This table collects calculated longitudinal speed of sound and shear modulus for 14 crystals that contain aluminium. The method throughout is PET-OMat-S, and the program is UPET. The mean atomic mass is not a result of the calculations. It follows directly from the chemical formula.

| crystal | mean atomic mass (u) | longitudinal speed of sound (km/s) | shear modulus (GPa) |
|---|---|---|---|
| AlCuRu (half-Heusler) | 63.87 | 4.829 | 10.3 |
| MnAlInCo (Imma) | 63.92 | 4.821 | 46.8 |
| AlGaSbN (Pmc2_1) | 58.12 | 4.654 | 26.6 |
| AlInBSb3 (Cc) | 86.32 | 4.226 | 29.4 |
| Al3In5P8 (C2/m) | 56.43 | 4.424 | 20.2 |
| AlIn2As3 (I-4m2) | 80.23 | 4.366 | 29.1 |
| Al2In4As5P (P1) | 76.57 | 4.508 | 30.5 |
| TiAl2Rh (R-3m) | 51.19 | 5.583 | 40.3 |
| CrAlInCu (P4mm) | 64.34 | 4.820 | 48.1 |
| MnAl2Ag (P4/mmm) | 54.19 | 5.542 | 57.7 |
| Al4RhIr3 (Im-3m) | 98.44 | 5.423 | 100.3 |
| Zr8Al4CN3 (P-3m1) | 55.73 | 6.525 | 82.4 |
| Al2GaInSb2As2 (Pm) | 78.98 | 4.377 | 28.9 |
| Al3NiCuRu (P3m1) | 50.71 | 5.505 | 31.5 |

The highest longitudinal speed of sound in the table belongs to Zr8Al4CN3 (6.525 km/s). The lowest longitudinal speed of sound belongs to AlInBSb3 (4.226 km/s). The mean atomic mass and the longitudinal speed of sound tend to run in opposite directions here. Where the mean atomic mass is higher, the longitudinal speed of sound is mostly lower. Compare Al4RhIr3 with Al3In5P8: the mean atomic mass of Al4RhIr3 is higher (98.44 u against 56.43 u), while its longitudinal speed of sound is higher (5.423 km/s against 4.424 km/s). This runs against the tendency. A mean longitudinal speed of sound of 4.506 km/s is found for the 7 crystals that contain indium, against 5.437 km/s for all other crystals in the table.